### Results for crystals that contain zinc: formation energy, band gap and mean nearest-neighbour distance

Calculated with optB88-vdW in SIESTA 5.4.2, the formation energy, band gap and mean nearest-neighbour distance of 16 crystals that contain zinc are collected in the table below.

```
crystal             formation energy (eV/atom)  band gap (eV)  mean nearest-neighbour distance (Å)
Zn2GeO4 (Cmmm)                           −1.62           0.73                                 1.93
ZnGeO3 (R-3)                             −1.72           1.98                                 1.93
MgV2ZnF10 (C2)                           −3.13           0.18                                 1.93
ZnAl4CdO8 (F-43m)                        −2.84           3.19                                 1.96
ZnGa4CdO8 (F-43m)                        −1.92           1.82                                 2.03
Mg2ZnCdO4 (P4/mmm)                       −2.16           0.28                                 2.22
Ca2ZnCdO4 (P4/mmm)                       −2.40           0.15                                 2.34
Zn2SeS (F-43m)                           −0.89           1.50                                 2.38
MgZn2Se2S (I-4m2)                        −1.05           1.97                                 2.44
Zn6Se5S (Cm)                             −0.71           1.24                                 2.46
ZnCl2 (CdI2 type)                        −1.36           4.19                                 2.50
TiZnNi2 (Pmmm)                           −0.42           0.00                                 2.54
ZnCu (CsCl type)                         −0.12           0.00                                 2.56
MnZn (CsCl type)                          0.05           0.00                                 2.57
ZnSe (rock salt)                         −0.46           0.00                                 2.71
Na6ZnSb2 (C2/m)                          −0.32           0.00                                 3.05
```

A similar mean nearest-neighbour distance does not imply a similar formation energy: Ca2ZnCdO4 and Zn2SeS have 2.34 Å and 2.38 Å, but −2.40 eV/atom and −0.89 eV/atom. Crystals with a larger mean nearest-neighbour distance mostly have a higher formation energy as well. Ca2ZnCdO4 and Zn2GeO4 go against this tendency. The mean nearest-neighbour distance of Ca2ZnCdO4 is larger (2.34 Å against 1.93 Å), but its formation energy is lower (−2.40 eV/atom against −1.62 eV/atom).